The distance to the site's neighbours and maximum gap near the Fermi level shown below for 12 point defects in crystals that contain scandium were calculated with PBE, with every run done in VASP.

```
crystal    crystal structure                                                             defect  mean distance to neighbours (Å)  max. gap near the Fermi level (eV)
Sc2Te2Se                   –                                                    12.5% Ge, sheet                           2.6043                                 0.6
Sc2GaN3                P-3m1                                         Cd-doped, cell of 24 atoms                           2.3198                                 0.8
ScGaCu2O4              P-3m1                                         Hg-doped, cell of 32 atoms                           2.3133                                 0.6
Sc4InN5               I4/mmm                                         Zn-doped, cell of 50 atoms                           2.2948                                 0.2
Sc7InN8                 P2/m                                                           14.3% Zr                           2.2656                                 0.2
ScAlN2                P4/mmm  Hf-doped, +2% biaxial strain in the (001) plane, cell of 32 atoms                           2.1766                                 0.8
ScAl3N4                Pm-3m                                                            12.5% O                           2.1726                                 1.8
CaSc2SnO6                 R3                                         Zn-doped, cell of 40 atoms                           2.1660                                 3.1
ScGaO3                   R3c                                                            8.33% N                           2.1438                                 2.0
ScGaN2                  R-3m                                         Al-doped, cell of 28 atoms                           2.1212                                 1.4
ScGaIn2O6                 R3                                         Hf-doped, cell of 40 atoms                           2.1154                                 2.0
YScAl4N6                  Cm                                                            5.56% C                           1.9889                                 1.7
```

Where the distance to the site's neighbours is larger, the maximum gap near the Fermi level is usually smaller. Zn-doped CaSc2SnO6 goes against the trend when set beside YScAl4N6 with 5.56% C. Its distance to the site's neighbours is larger, 2.1660 Å against 1.9889 Å, while its maximum gap near the Fermi level is larger, 3.1 eV against 1.7 eV. Cd-doped Sc2GaN3 and Sc7InN8 with 14.3% Zr also go against the tendency: Cd-doped Sc2GaN3 has the larger distance to the site's neighbours (2.3198 Å against 2.2656 Å), yet its maximum gap near the Fermi level is larger than that of Sc7InN8 with 14.3% Zr (0.8 eV against 0.2 eV). At the two ends of the distance to the site's neighbours range stand Sc2Te2Se with 12.5% Ge, at the top with 2.6043 Å, and YScAl4N6 with 5.56% C, at the bottom with 1.9889 Å. The 3 crystals that contain aluminium have a mean distance to the site's neighbours of 2.1127 Å, compared with 2.2605 Å for the rest. Although the distance to the site's neighbours of ScAl3N4 with 12.5% O (2.1726 Å) is close to that of Zn-doped CaSc2SnO6 (2.1660 Å), their maximum gap near the Fermi level differs clearly, at 1.8 eV and 3.1 eV.